The table below lists the maximum shift of a host atom and defect formation energy of 10 point defects in crystals that contain aluminium, calculated with PBEsol in VASP.

\begin{tabular}{lrrrr}
\hline
crystal & crystal structure & defect & max. shift of a host atom (Å) & defect formation energy (eV) \\
\hline
TiAl6Mo & C2/m & Mo-on-Al antisite (next to 8 Al, 1 Mo and 3 Ti), cell of 24 atoms & 0.10 & 1.3 \\
MgAlInO4 & R3m & Mg-on-Al antisite, cell of 28 atoms & 0.14 & 3.1 \\
Al2Ru & I4/mmm & Al-on-Ru antisite, cell of 27 atoms & 0.05 & 0.6 \\
AlInSbN & R3m & In-on-Al antisite, cell of 28 atoms & 0.20 & 1.2 \\
AlGa2AsP2 & Cm & Ga vacancy (next to 2 As and 2 P), cell of 35 atoms & 0.28 & 3.9 \\
AlGa5Sb6 & C222 & Al-on-Sb antisite (next to 1 Al and 3 Ga), cell of 24 atoms & 0.12 & 1.6 \\
Al5SbAs3P & Cm & As vacancy (site 1 of 3), cell of 29 atoms & 0.75 & 3.7 \\
Al2In3SbAs4 & R3m & As vacancy (site 2 of 4), cell of 29 atoms & 0.64 & 2.2 \\
Al4CuRu & P4/mmm & Al interstitial, cell of 25 atoms & 0.12 & 0.8 \\
NbAl10Mo & P312 & Nb-on-Al antisite (site 1 of 5), cell of 36 atoms & 0.09 & 0.3 \\
\hline
\end{tabular}

Of all crystals listed, the As vacancy in Al5SbAs3P shows the largest maximum shift of a host atom (0.75 Å). At the other end of the range stands the Al-on-Ru antisite in Al2Ru, with 0.05 Å. The defect formation energy and the maximum shift of a host atom show a broad tendency to go together. Crystals with a higher defect formation energy mostly also have a larger maximum shift of a host atom. A counterexample is provided by the Al-on-Sb antisite in AlGa5Sb6 and the In-on-Al antisite in AlInSbN. The former has the higher defect formation energy, 1.6 eV as opposed to 1.2 eV, but the smaller maximum shift of a host atom, 0.12 Å as opposed to 0.20 Å. A comparison of group means shows that the 3 crystals that contain arsenic average 0.56 Å in maximum shift of a host atom, and the others 0.12 Å.

Each defect is taken as neutral. The energies assume that atoms are exchanged with the pure elements.